Density and volume per atom, computed for crystals of three elements

Values of density and volume per atom for 10 crystals of three elements are given below. They were computed with CP2K using PBE. The column for mean atomic mass is computed from the formula alone.

```
crystal            mean atomic mass (u)  density (g/cm³)  volume per atom (Å³)
TaNbN2 (P-6)                         75             10.9                11.506
Ta3WO8 (Pmmm)                        71             10.2                11.631
CeHfO4 (P4/mmm)                      64              8.7                12.161
ZrCoP2 (P4/nmm)                      53              6.1                14.391
Pd4Se3S5 (R3)                        69              6.0                18.946
NbBC2 (P6_3mc)                       32              5.1                10.398
Sr2IN (R-3m)                         79              4.7                27.642
RbYTe2 (P6_3/mmc)                   107              4.7                38.124
Al2GaSb3 (Cc)                        81              4.5                30.297
La2Al8Ru (P4/mmm)                    54              4.4                20.629
```

The largest value of volume per atom belongs to RbYTe2 (38.124 Å³), the smallest to NbBC2 (10.398 Å³). A higher density mostly goes with a smaller volume per atom.

One exception: density is 8.7 g/cm³ for CeHfO4 and 5.1 g/cm³ for NbBC2, while volume per atom is 12.161 Å³ for CeHfO4 and 10.398 Å³ for NbBC2, so the volume per atom of CeHfO4 is larger despite its higher density. The higher density of CeHfO4 relative to NbBC2, despite a larger volume per atom, follows from its heavier atoms (64 u against 32 u on average). PBE usually gives volumes slightly larger than measured, and therefore densities slightly too low.